For 9 crystals of space group R-3m that contain nitrogen, the lattice parameter a and formation energy were calculated with PW91 using SIESTA. The results are given in the table. The mean atomic mass is not a calculated result but follows directly from the chemical formula.

```
crystal,a (Å),mean atomic mass (u),formation energy (eV/atom)
YGaN2,3.32,46.7,-0.99
YAlN2,3.23,36.0,-1.51
TiNbN2,3.06,42.2,-1.64
In2SN,3.65,68.9,-0.08
YInN2,3.45,57.9,-0.95
ZrNbN2,3.20,53.0,-1.64
NbMoN2,3.14,54.2,-0.75
Y2Al3In3N8,3.24,44.7,-0.80
Y2Al5InN8,3.12,33.7,-1.17
```

In2SN has the largest lattice parameter a of all entries, 3.65 Å, while TiNbN2 has the smallest lattice parameter a, 3.06 Å. A higher mean atomic mass is mostly accompanied by a larger lattice parameter a in this table. Compared with Y2Al3In3N8, NbMoN2 has a higher mean atomic mass (54.2 u against 44.7 u) and nevertheless a smaller lattice parameter a (3.14 Å against 3.24 Å). Grouping the table by whether the crystals contain niobium gives a mean lattice parameter a of 3.13 Å for those 3 crystals and 3.33 Å for the others. Descending the group in the series YAlN2 3.23 Å, YGaN2 3.32 Å, YInN2 3.45 Å raises the lattice parameter a at every step.